### Calculated work function and density of states near the Fermi level of films that contain silicon

Using CP2K 2026.2 at the PBE level, we have calculated the work function and density of states near the Fermi level of 11 films that contain silicon. The results are collected in the table below. All structures had been optimised with PBEsol before the present calculations.

```
crystal           crystal structure                     film  work function (eV)  DOS within 0.2 eV of the Fermi level (states/eV per atom)
CoNi2Si6(100)                I4/mmm                    5.7 Å                5.04                                                       0.49
HfTa2Pt2Si4(001)                  –  13 Å, Pt at the surface                4.87                                                       0.56
Hf2PtSi3(100)                     –  10 Å, Pt at the surface                4.84                                                       0.45
IrSi(001)                      Pnma                    9.4 Å                4.80                                                       0.54
PdPtSiGe(100)                Pmn2_1                    3.6 Å                4.76                                                       0.57
VW3Si6Ge2(100)                 C2/m                    3.9 Å                4.68                                                       1.02
NbCoNiSi2(100)                I-4m2                    7.1 Å                4.66                                                       0.91
CoWSi(100)                     Pnma                    6.0 Å                4.53                                                       0.71
NbW2SiGe5(010)                   Cm                    7.0 Å                4.29                                                       0.72
NbPdSi(001)                    Pnma                   14.8 Å                4.24                                                       0.66
TiSi2(001)                     Fddd                    4.3 Å                4.01                                                       0.75
```

The largest work function in the table belongs to CoNi2Si6(100) (5.04 eV), and the smallest to TiSi2(001) (4.01 eV). A larger work function is, for the most part, accompanied by a lower density of states near the Fermi level. Comparing VW3Si6Ge2(100) with NbPdSi(001) illustrates a departure from the trend. With a work function of 4.68 eV against 4.24 eV, VW3Si6Ge2(100) might be expected to follow the pattern, yet its density of states near the Fermi level of 1.02 states/eV per atom is higher than the 0.66 states/eV per atom found for NbPdSi(001). Another deviation concerns NbCoNiSi2(100) and NbW2SiGe5(010). Although the work function of NbCoNiSi2(100) is larger (4.66 eV versus 4.29 eV), its density of states near the Fermi level is higher (0.91 states/eV per atom versus 0.72 states/eV per atom).